This table gives calculated values of formation energy and mean nearest-neighbour distance for 18 crystals that contain niobium. The calculations were done with PW91 in SIESTA 5.4.2.

| crystal | formation energy (eV/atom) | mean nearest-neighbour distance (Å) |
|---|---|---|
| LuNbO4 (P2_1) | -3.249 | 2.0279 |
| Sr2TiNbO6 (P4/mmm) | -3.202 | 2.1472 |
| HfNbO4 (Pmmn) | -2.976 | 2.0591 |
| TaNbO5 (Pmc2_1) | -2.781 | 1.8673 |
| Li2TaNbO6 (R-3) | -2.739 | 2.0026 |
| Nb3WO8 (Pmmm) | -2.553 | 2.0219 |
| TaNbV2O10 (Amm2) | -2.531 | 1.7830 |
| Hf4Nb2CN5 (P-3m1) | -1.552 | 2.2392 |
| HfNb2N3 (I4/mmm) | -1.522 | 2.1940 |
| TiTa2NbN4 (P2/m) | -1.376 | 2.1799 |
| Nb2SnC (P6_3/mmc) | -0.477 | 2.4090 |
| HfNb2Mo2C5 (Imm2) | -0.446 | 2.2243 |
| HfTiNb2Si8 (Amm2) | -0.441 | 2.5364 |
| Nb3AlPtMo3 (R3) | -0.248 | 2.6015 |
| NbNi6Mo (P2_1/m) | -0.220 | 2.5142 |
| NbAlC2 (R-3m) | -0.133 | 2.1943 |
| TaNb5 (P2/m) | -0.004 | 2.8485 |
| TaNb3 (Pm-3n) | 0.072 | 2.7291 |

The formation energy ranges from -3.249 eV/atom for LuNbO4 up to 0.072 eV/atom for TaNb3. Broadly speaking, where the formation energy is higher, the mean nearest-neighbour distance is larger as well. Compare TaNbV2O10 with Sr2TiNbO6. Although TaNbV2O10 has the higher formation energy of the two (-2.531 eV/atom and -3.202 eV/atom), its mean nearest-neighbour distance of 1.7830 Å is smaller than the 2.1472 Å of Sr2TiNbO6. Averaged over the 7 crystals that contain oxygen, the formation energy is -2.862 eV/atom, compared with -0.577 eV/atom for the remaining crystals.

These results do not show whether each crystal can be made in practice, and some of them are known only on paper.